Calculated density and mean nearest-neighbour distance of crystals of space group Pmm2

We calculated the density and mean nearest-neighbour distance of 15 crystals of space group Pmm2 with PET-OMat-S, using UPET, and collected the results in the table. The mean atomic mass column needs no calculation of the crystal. The formula fixes it.

```
crystal        mean atomic mass (u)  density (g/cm³)  mean nearest-neighbour distance (Å)
Sc5In3N8                      42.58            5.848                               2.2575
ZrHf2TiO8                     52.01            7.803                               2.0251
HfTi2MoSi4                    60.31            6.437                               2.5851
Si2GeSn                       61.88            4.160                               2.4725
NbCo2Ni                       67.37            8.916                               2.4599
CoCu5AgPt                     84.95           10.855                               2.5577
HfVW2Si4                      88.68            9.605                               2.5584
CoPtSiGe                      88.68           10.597                               2.3852
Ga3Ag3Sn2                     96.27            7.683                               2.8990
Sr2Ca2InBi                    96.53            4.243                               3.3356
Sc2TaNbAg4                    99.41            8.879                               2.9153
Co2Pd2BiSbAs2                101.41            9.368                               2.5440
RhRu3                        101.53           12.194                               2.6589
HfTa3Si4                     104.21           10.456                               2.6702
GaInBiAs                     117.11            6.158                               2.6589
```

As a rule, the larger the mean nearest-neighbour distance, the higher the mean atomic mass, though not without exceptions. Not every pair follows this. For HfTi2MoSi4 and CoPtSiGe the mean nearest-neighbour distance is 2.5851 Å and 2.3852 Å, and the mean atomic mass is 60.31 u and 88.68 u, so HfTi2MoSi4 has the larger mean nearest-neighbour distance but the lower mean atomic mass.